**Calculated density of states near the Fermi level and defect formation energy of point defects in crystals that contain arsenic**

The table below gives the density of states near the Fermi level and defect formation energy of 14 point defects in crystals that contain arsenic, all calculated with r2SCAN in GPAW 26.7.0.

```
crystal    crystal structure                                      defect  DOS within 0.4 eV of the Fermi level (states/eV per atom)  defect formation energy (eV)
Ag3AsS4                P-43m           Ag interstitial, cell of 33 atoms                                                      0.101                          0.80
LiCoAs                P4/nmm         As-on-Co antisite, cell of 24 atoms                                                      0.528                          1.76
NiAs               NiAs type         As-on-Ni antisite, cell of 32 atoms                                                      0.495                          3.05
Ti4As3                 I-43d         Ti-on-As antisite, cell of 28 atoms                                                      0.761                          5.34
Ga3BAs4                 P3m1            H interstitial, cell of 33 atoms                                                      0.085                          0.24
Ag3As               P6_3/mmc           Ag interstitial, cell of 25 atoms                                                      0.242                          1.35
Nb4AsP3                 Pmm2  Nb vacancy (site 1 of 4), cell of 31 atoms                                                      0.423                          4.79
AlAs               rock salt                As vacancy, cell of 53 atoms                                                      0.263                          0.33
Ti4AlAsC2              P-6m2         Al-on-As antisite, cell of 32 atoms                                                      0.420                          1.19
TlPd5As               P4/mmm                Tl vacancy, cell of 27 atoms                                                      0.304                          2.44
AlBSbAs                  R3m                As vacancy, cell of 27 atoms                                                      0.149                         -0.16
YCuAs2                P4/nmm           As interstitial, cell of 33 atoms                                                      0.286                          3.22
ZrAs2                   Pnma                Zr vacancy, cell of 23 atoms                                                      0.302                          4.56
Nb2AsC              P6_3/mmc                 C vacancy, cell of 31 atoms                                                      0.329                          1.88
```

The Ti-on-As antisite in Ti4As3 has the highest defect formation energy in the table, at 5.34 eV, and the As vacancy in AlBSbAs the lowest, at -0.16 eV. In most cases a higher density of states near the Fermi level goes with a higher defect formation energy, although there are exceptions.

Take the As-on-Co antisite in LiCoAs and the Zr vacancy in ZrAs2, which do not fit: the density of states near the Fermi level of the As-on-Co antisite in LiCoAs is higher (0.528 states/eV per atom, against 0.302 states/eV per atom for the Zr vacancy in ZrAs2), whilst its defect formation energy is lower (1.76 eV, against 4.56 eV). If you take the 3 crystals that contain aluminium, their mean defect formation energy comes to 0.45 eV, against 2.68 eV for the remainder.

The defects are all neutral, and their energies refer to atoms exchanged with the pure elements.